Listed: minimum direct gap and electron affinity of 7 films that contain aluminium, computed with LDA in GPAW. Structures were relaxed beforehand with HSE06, not with the method used here.

```
crystal          crystal structure    film  minimum direct gap (eV)  electron affinity (eV)
ZnAlPS(11-20)                  R3m  17.2 Å                    2.055                   4.098
AlBPN(11-20)                  P3m1   4.7 Å                    1.483                   4.173
AlGa2As2P(010)                Imm2  17.8 Å                    1.325                   4.479
InAlN2(010)                 Pna2_1  10.0 Å                    1.321                   4.527
ZnAlSbTe(11-20)                R3m   6.5 Å                    0.744                   4.591
AlWO4(110)                    C2/m  14.5 Å                    0.722                   4.974
AlSiP3(001)                   Pnma   9.1 Å                    0.500                   5.097
```

No crystal is out of place: the order by minimum direct gap is the reverse of the order by electron affinity. The largest minimum direct gap is found for ZnAlPS(11-20) (2.055 eV), the smallest for AlSiP3(001) (0.500 eV).